We calculate the net spin moment per atom, density of states near the Fermi level, work function and surface energy of 8 films with (001) faces. We use PBEsol and run the calculations in SIESTA. The table below shows the results.

| crystal | crystal structure | film | net moment per atom (μB) | DOS within 0.2 eV of the Fermi level (states/eV per atom) | work function (eV) | surface energy (J/m²) |
|---|---|---|---|---|---|---|
| Na2CdFeAs2(001) | P-4m2 | 21.6 Å | 0.59 | 0.7 | 1.822 | 0.29 |
| Sr2CrO4(001) | I4/mmm | 19.1 Å | 0.28 | 0.4 | 2.201 | 0.72 |
| CoNi(001) | Pmmn | 8.5 Å | 1.24 | 1.3 | 3.966 | 3.82 |
| Co4Ni(001) | Immm | 12.2 Å | 1.46 | 1.2 | 4.033 | 3.38 |
| MnGa(001) | P2_13 | 9.4 Å | 1.31 | 0.8 | 4.112 | 1.64 |
| Co2Ni2Cu(001) | Immm | 6.2 Å | 1.01 | 1.2 | 4.128 | 3.38 |
| LiFeO2(001) | I4_1/amd | 6.1 Å | 0.98 | 0.4 | 4.555 | 0.82 |
| TiCr2S4(001) | C2/m | 5.3 Å | 0.47 | 0.7 | 4.921 | 0.49 |

The net spin moment per atom ranges from 0.28 μB for Sr2CrO4(001) to 1.46 μB for Co4Ni(001). Crystals with a larger net spin moment per atom mostly have a higher surface energy as well. An exception is Na2CdFeAs2(001) against Sr2CrO4(001): Na2CdFeAs2(001) has the larger net spin moment per atom of the two (0.59 μB against 0.28 μB), yet its surface energy of 0.29 J/m² is lower than that of Sr2CrO4(001) (0.72 J/m²). Group the crystals. Those that contain nickel (3 of them) average 1.24 μB in net spin moment per atom. The remaining ones average 0.73 μB.